In this example we computed the formation energy, minimum optical phonon frequency, band gap and mean nearest-neighbour distance of 10 crystals of space group R3m. Every calculation used r2SCAN and was run in the unnamed code.

| crystal | formation energy (eV/atom) | min. optical phonon at Γ (cm⁻¹) | band gap (eV) | mean nearest-neighbour distance (Å) |
|---|---|---|---|---|
| Hg5Te2Se2S | -0.200 | 14 | 0.000 | 2.6771 |
| Hg5Se4S | -0.244 | 16 | 0.000 | 2.6428 |
| Al3InSb4 | -0.249 | 35 | 1.160 | 2.6885 |
| ZnBiAsSe | -0.326 | 30 | 0.438 | 2.5488 |
| AlIn3As2P2 | -0.441 | 41 | 0.919 | 2.5127 |
| ZrVWC2 | -0.468 | 116 | 0.000 | 2.1349 |
| MgPb3Te2Se2 | -0.714 | 36 | 0.836 | 3.0365 |
| Zn3HgSeS3 | -0.755 | 44 | 1.464 | 2.3876 |
| MgGaInO4 | -2.252 | 104 | 2.763 | 1.9830 |
| BaCaTi2O6 | -3.382 | -117 | 2.767 | 2.0177 |

Averaged over the 5 crystals that contain selenium, the band gap was 0.548 eV. Averaged over the others, it was 1.522 eV. The band gap and the formation energy tended to move in opposite directions. Crystals whose band gap was larger mostly had a formation energy that was lower. The trend did not hold for every pair. Al3InSb4 had the larger band gap (1.160 eV against 0.000 eV), yet its formation energy (-0.249 eV/atom) was higher than that of ZrVWC2 (-0.468 eV/atom).

We listed imaginary frequencies as negative numbers in this table. Wherever one appeared, the structure was not stable in the form we had computed. Whether all of these crystals can be made was not something these calculations revealed. Some of them are found only on paper.